For 13 crystals of space group Cm, the volume per atom and band gap were calculated with PBE using VASP 6.6.1. The results are tabulated below.

```
crystal     volume per atom (Å³)  band gap (eV)
InAg2                     19.726           0.00
AlIn6Sb7                  35.509           0.00
Ge13Sn                    24.692           0.00
Si6Ge4SnC                 20.406           0.00
Ga3Sn                     23.143           0.00
WMo6C7                    10.437           0.00
CdRh2Ge2Pb                18.727           0.00
HfSiCN                    11.162           0.00
In2Cd3SiO8                13.745           0.40
Al3Ga2Sb5                 30.161           0.58
Pb4TeS3                   29.705           0.60
YSc4B2N7                  12.079           0.81
NaLiTaNbO6                15.811           3.59
```

The volume per atom was largest for AlIn6Sb7, with 35.509 Å³, and smallest for WMo6C7, with 10.437 Å³. In this set, the volume per atom did not follow the band gap in any clear way.